**Table of defect formation energy and maximum shift of a host atom for point defects in crystals that contain oxygen**

This table gives the defect formation energy and maximum shift of a host atom of 8 point defects in crystals that contain oxygen. The values come from PBEsol calculations run in Quantum ESPRESSO.

| crystal | crystal structure | defect | defect formation energy (eV) | max. shift of a host atom (Å) |
|---|---|---|---|---|
| Li7NbO6 | R3 | Li vacancy (site 2 of 3), cell of 27 atoms | 3.832 | 0.39 |
| Zr3TiO8 | I-42m | Ti interstitial, cell of 25 atoms | 0.906 | 0.24 |
| MgZn3O4 | Pm | Zn vacancy (site 2 of 3), cell of 31 atoms | 5.852 | 0.22 |
| HfWO5 | Pmc2_1 | W-on-Hf antisite, cell of 28 atoms | 5.090 | 0.16 |
| LaYAl2O6 | R32 | Y-on-La antisite, cell of 40 atoms | −0.009 | 0.11 |
| Ba2SrTi3O9 | P4mm | Ba vacancy (site 1 of 2), cell of 29 atoms | 8.945 | 0.10 |
| La2SO2 | P-3m1 | O vacancy, cell of 29 atoms | 6.352 | 0.10 |
| MgZnO2 | R-3m | Mg-on-Zn antisite, +2.4% biaxial strain in the (0001) plane, cell of 28 atoms | −2.824 | 0.02 |

These data show no clear dependence of the defect formation energy on the maximum shift of a host atom. The largest maximum shift of a host atom in the table belongs to the Li vacancy in Li7NbO6, at 0.39 Å. The smallest belongs to the Mg-on-Zn antisite in MgZnO2, at 0.02 Å.